**Calculated ionisation energy and electron affinity for films that contain oxygen**

Below are the ionisation energy and electron affinity for 8 films that contain oxygen, calculated with PBE as implemented in GPAW. These calculations start from structures that had already been relaxed with PBEsol.

| crystal | crystal structure | film | ionisation energy (eV) | electron affinity (eV) |
|---|---|---|---|---|
| HfO2(100) | P4_2/nmc | 14.2 Å | 5.636 | 1.845 |
| Mg2SnO4(010) | Pbam | 4.9 Å | 6.274 | 3.425 |
| CO2(001) | P4_12_12 | 7.0 Å | 8.641 | 3.231 |
| TiWO4(100) | Imm2 | 6.0 Å | 4.144 | 4.030 |
| SnSiO4(100) | Pmn2_1 | 4.4 Å | 6.666 | 6.622 |
| GeSnO4(100) | Cmmm | 12.9 Å | 7.842 | 7.167 |
| ZrTiO4(100) | I-4m2 | 9.7 Å | 6.452 | 4.144 |
| Al2CO(11-20) | R3m | 6.5 Å | 4.958 | 4.590 |

There is no obvious connection between the ionisation energy and the electron affinity across these crystals. Averaged over the 3 entries that contain tin, the electron affinity is 5.738 eV, while the remaining crystals average 3.568 eV. The electron affinity spans from 1.845 eV for HfO2(100) up to 7.167 eV for GeSnO4(100).